The net spin moment per atom and degree of spin polarisation near the Fermi level of 8 crystals that contain manganese were calculated with HSE06 in VASP 6.6.1, and the results are collected in the following table. Prior to these calculations, all structures were relaxed with PBEsol. The mean atomic mass is not a result of the calculations but follows directly from the chemical formula.

| crystal | structure | net moment per atom (μB) | mean atomic mass (u) | degree of spin polarisation (%) |
|---|---|---|---|---|
| Ti3MnS6 | R-3 | 0.31 | 39.1 | 65.71 |
| Ba2MnCu2Se2O2 | I4/mmm | 0.55 | 71.8 | 15.79 |
| MnRu3Ge4 | R3 | 0.59 | 81.1 | 2.08 |
| CaMn2P2 | P-3m1 | 1.22 | 42.4 | 29.35 |
| MnCd2 | P4/mmm | 1.33 | 93.3 | 33.77 |
| MnGe | P2_13 | 1.35 | 63.8 | 7.94 |
| CaMn2Sb2 | P-3m1 | 1.87 | 78.7 | 24.19 |
| CaMn2Bi2 | P-3m1 | 1.97 | 113.6 | 55.30 |

No crystal in the table exceeds the degree of spin polarisation near the Fermi level of Ti3MnS6 (65.71 %), and none falls below that of MnRu3Ge4 (2.08 %). Mean atomic mass and degree of spin polarisation near the Fermi level do not appear to be related in any clear way here.